### Crystals of two elements: density and mean nearest-neighbour distance

The table lists the density and mean nearest-neighbour distance of 20 crystals of two elements, calculated with PBE in SIESTA. The mean atomic mass is not a result of the calculations but follows directly from the chemical formula.

| crystal | structure | density (g/cm³) | mean atomic mass (u) | mean nearest-neighbour distance (Å) |
|---|---|---|---|---|
| Au2O3 | Fdd2 | 10.590 | 88.39 | 2.0226 |
| LaTl3 | Cu3Au type | 10.488 | 188.01 | 3.4788 |
| LaPb3 | Cu3Au type | 10.138 | 190.13 | 3.5314 |
| Ni3Pd | Cu3Au type | 9.774 | 70.62 | 2.5697 |
| LiAg3 | Fm-3m | 8.039 | 82.64 | 2.8094 |
| PdO | P4_2/mmc | 7.846 | 61.21 | 2.0557 |
| MnGa | CsCl type | 7.068 | 62.33 | 2.6694 |
| Zn3Ge | I4/mmm | 6.971 | 67.19 | 2.8159 |
| SnO2 | P4_2/nmc | 6.881 | 50.24 | 2.0872 |
| GaAs | zinc blende | 4.954 | 72.32 | 2.5064 |
| Sc2O3 | P-3m1 | 4.068 | 27.58 | 2.1154 |
| CdP2 | P4_32_12 | 4.006 | 58.12 | 2.3262 |
| MgSe | NiAs type | 3.989 | 51.64 | 2.7807 |
| SnO2 | I-42d | 3.880 | 50.24 | 2.0051 |
| SiGe | Ama2 | 3.721 | 50.36 | 2.4146 |
| LaMg2 | Immm | 3.699 | 62.51 | 3.2459 |
| TiAl | P-3m1 | 3.660 | 37.42 | 2.7989 |
| Na3Sb | P6_3/mmc | 2.651 | 47.68 | 3.1399 |
| SiO2 | P3_121 | 2.646 | 20.03 | 1.6388 |
| K2Se | antifluorite | 2.292 | 52.39 | 3.3317 |

The density ranges from 2.292 g/cm³ for K2Se to 10.590 g/cm³ for Au2O3. Density and mean atomic mass are positively correlated in this set: crystals whose density is higher mostly have a higher mean atomic mass. One exception concerns SnO2 (P4_2/nmc) and LaMg2. The density is higher for SnO2 (P4_2/nmc) (6.881 g/cm³) than for LaMg2 (3.699 g/cm³), whereas the mean atomic mass is lower for SnO2 (P4_2/nmc) (50.24 u) than for LaMg2 (62.51 u). The lower density of LaMg2 compared with SnO2 (P4_2/nmc), despite its heavier atoms, follows from its volume per atom of 28.06 Å³, against 12.12 Å³. Density being mean atomic mass over volume per atom, no other factor is involved. Separating the 3 crystals that contain lanthanum from the others gives mean densities of 8.108 g/cm³ and 5.473 g/cm³, respectively. Au2O3 and LaTl3 have nearly the same density (10.590 g/cm³ and 10.488 g/cm³) but clearly different mean atomic masses (88.39 u and 188.01 u).